### Crystals of space group Cm that contain phosphorus: static permittivities

With the unnamed code, the static permittivities were computed at the PBE level for 7 crystals of space group Cm that contain phosphorus, which are collected in the following table. No calculation is required for the mean atomic mass, which is fixed by the formula.

| crystal | static relative permittivity | mean atomic mass (u) |
|---|---|---|
| AlBP2 | 10.99 | 24.93 |
| Al2GaB3P6 | 11.03 | 28.50 |
| K4Na2Al2AsP3 | 11.73 | 35.35 |
| AlGa3B2P6 | 11.82 | 36.97 |
| Al2Ga3BP6 | 11.84 | 38.32 |
| Al2Ga2AsP3 | 12.13 | 45.16 |
| K4Na2Al2As3P | 12.21 | 42.67 |

For most crystals in the table, a higher mean atomic mass is accompanied by a higher static permittivity. An exception to this tendency is Al2Ga2AsP3: its mean atomic mass is higher than that of K4Na2Al2As3P (45.16 u against 42.67 u), yet its static permittivity is lower (12.13 against 12.21). At the upper end of the range of static permittivity lies K4Na2Al2As3P with 12.21. At the lower end lies AlBP2 with 10.99.

These calculations give no indication of whether every crystal listed can be made. Some of the crystals exist only on paper.